Computed maximum lasting d-shell moment and maximum instantaneous d-shell moment across crystals that contain aluminium

For 7 crystals that contain aluminium I computed the maximum lasting d-shell moment and maximum instantaneous d-shell moment with PBEsol+DMFT in w2dynamics, and the results are collected in the table below. Before these calculations, all structures had been relaxed with HSE06. The calculations assume a paramagnet at 600 K. The mean atomic mass in the table is not a calculated result but follows directly from the formula.

<table>
<tr><th>crystal</th><th>structure</th><th>max. lasting moment of a d shell (μB)</th><th>max. instantaneous moment of a d shell (μB)</th><th>mean atomic mass (u)</th></tr>
<tr><td>AlGaRu</td><td>Fdd2</td><td>0.009</td><td>1.427</td><td>65.9</td></tr>
<tr><td>Ba2AlRuO6</td><td>Fm-3m</td><td>2.302</td><td>2.627</td><td>49.9</td></tr>
<tr><td>BaCaAlRuO6</td><td>F-43m</td><td>2.273</td><td>2.602</td><td>40.1</td></tr>
<tr><td>NbAlO4</td><td>C2/m</td><td>0.000</td><td>1.373</td><td>30.6</td></tr>
<tr><td>AlCuO2</td><td>R-3m</td><td>0.000</td><td>0.363</td><td>30.6</td></tr>
<tr><td>AlCuO2</td><td>P6_3/mmc</td><td>0.004</td><td>0.365</td><td>30.6</td></tr>
<tr><td>Ca2AlRuO6</td><td>Fm-3m</td><td>2.238</td><td>2.572</td><td>30.4</td></tr>
</table>

There is a general tendency for the maximum lasting d-shell moment to be larger where the maximum instantaneous d-shell moment is larger, with some exceptions. The trend breaks for NbAlO4 relative to AlCuO2 (P6_3/mmc), where a larger maximum instantaneous d-shell moment (1.373 μB rather than 0.365 μB) comes with a maximum lasting d-shell moment that is smaller, namely 0.000 μB rather than 0.004 μB. The 4 crystals that contain ruthenium have a mean maximum lasting d-shell moment of 1.706 μB, against 0.001 μB for the rest.